**Computed distance to the site's neighbours and change in volume per atom of point defects in crystals that contain antimony**

PET-MAD-S 1.6+D3(BJ) calculations in UPET 0.3.1 gave the distance to the site's neighbours and change in volume per atom listed here for 15 point defects in crystals that contain antimony.

| crystal | crystal structure | defect | mean distance to neighbours (Å) | change in volume (%) |
|---|---|---|---|---|
| BiSb3Te3S3 | R3m | 16.7% P | 2.6774 | -3.786 |
| Sb2Te3 | R-3m | 8.33% As | 2.9908 | -3.288 |
| SbI3 | R-3 | Zn-doped, cell of 32 atoms | 2.8474 | -1.598 |
| Sb2TeSe2 | R-3m | 7.14% Mg | 2.8996 | -1.346 |
| GaAlSb2 | R3m | As-doped, cell of 64 atoms | 2.5080 | -0.691 |
| Rb2Ca2SbAs | P4mm | 12.5% Ba, +1.5% biaxial strain in the (001) plane | 4.0364 | -0.288 |
| BiSb3Te6 | R3m | Cl-doped, cell of 30 atoms | 3.0017 | -0.218 |
| SbSeI | Pnma | 12.5% Mg | 2.7629 | -0.086 |
| Sb2S3 | R-3m | 25% Pb, −0.5% biaxial strain in the (0001) plane | 2.9076 | 0.170 |
| BiSb3Te2Se4 | Pm | Pb-doped, cell of 30 atoms | 2.9671 | 0.361 |
| SbTe | P-3m1 | 4.17% Bi | 2.9867 | 0.378 |
| RuSb2 | Pnnm | Bi-doped, cell of 24 atoms | 2.9094 | 0.678 |
| GaIn4Sb3As2 | Cm | Pb-doped, cell of 30 atoms | 2.8479 | 1.079 |
| In5SbAs4 | Cm | 6.67% Pb | 2.7255 | 1.149 |
| Sc2Ni2BiSb | R3m | Pt-doped, cell of 24 atoms | 2.7041 | 2.095 |

In this set, distance to the site's neighbours and change in volume per atom appeared unrelated.